## The surface energy and band gap of films with (11-20) faces

For 14 films with (11-20) faces, the surface energy and band gap come from calculations with PBE in GPAW. The table collects them.

```
crystal          crystal structure    film  surface energy (J/m²)  band gap (eV)
CaAlSi(11-20)                P-6m2  10.5 Å                   0.98           0.00
Zn3CuAg(11-20)                P3m1   4.2 Å                   0.74           0.00
Pt2Si3(11-20)             P6_3/mmc   7.9 Å                   1.19           0.00
AlGaBiSb(11-20)                R3m   9.0 Å                   0.40           0.59
ZrTaCN(11-20)                 P3m1   9.4 Å                   2.92           0.00
SiC(11-20)                    R-3m   7.7 Å                   2.40           0.00
Al3NiPt(11-20)                P3m1   4.1 Å                   1.50           0.00
Mg4SiGe(11-20)                R-3m   9.0 Å                   0.75           0.44
Zn(11-20)                      hcp   9.2 Å                   1.03           0.00
CsBiF6(11-20)                  R-3   8.2 Å                   0.06           3.14
ZrTe(11-20)                WC type  15.2 Å                   1.06           0.00
CoNiSi4(11-20)                R-3m   5.7 Å                   1.56           0.00
Cu2Au(11-20)             CdI2 type   5.6 Å                   1.47           0.00
MgSiO3(11-20)                  R3c   7.3 Å                   0.98           3.53
```

ZrTaCN(11-20) has the highest surface energy in the table, 2.92 J/m². CsBiF6(11-20) has the lowest, 0.06 J/m². As a tendency, the surface energy is lower in crystals whose band gap is larger. MgSiO3(11-20) and Zn3CuAg(11-20) break the tendency. With 3.53 eV, MgSiO3(11-20) has a larger band gap than Zn3CuAg(11-20), which has 0.00 eV. Yet the surface energy of MgSiO3(11-20), 0.98 J/m², is higher than that of Zn3CuAg(11-20), 0.74 J/m².